**Values of maximum gap near the Fermi level and distance to the site's neighbours for point defects in crystals that contain fluorine**

The table below holds the maximum gap near the Fermi level and distance to the site's neighbours of 8 point defects in crystals that contain fluorine. All values were calculated with PBEsol in SIESTA.

```
crystal    crystal structure                                                              defect  max. gap near the Fermi level (eV)  mean distance to neighbours (Å)
CaF2                  I4/mmm                        25% O, −2% biaxial strain in the (001) plane                                 5.5                             2.38
MgHgF4                  Cmmm  O-doped, −0.8% biaxial strain in the (100) plane, cell of 24 atoms                                 1.8                             2.09
LiInTl2F6              Fm-3m                                          Sn-doped, cell of 40 atoms                                 2.2                             2.17
PbF2                    R-3m                     12.5% Bi, −3% biaxial strain in the (111) plane                                 3.9                             2.45
MgF2                  rutile                    6.25% O, −2.4% biaxial strain in the (001) plane                                 4.8                             2.02
CdSnF6                   R-3                                          In-doped, cell of 32 atoms                                 3.0                             2.15
Li4NF                 I4_1/a                                           C-doped, cell of 48 atoms                                 1.2                             2.16
Mg3ZnF8                 Pmmm                                          Al-doped, cell of 36 atoms                                 5.0                             1.86
```

No clear relation between maximum gap near the Fermi level and distance to the site's neighbours emerges from the table.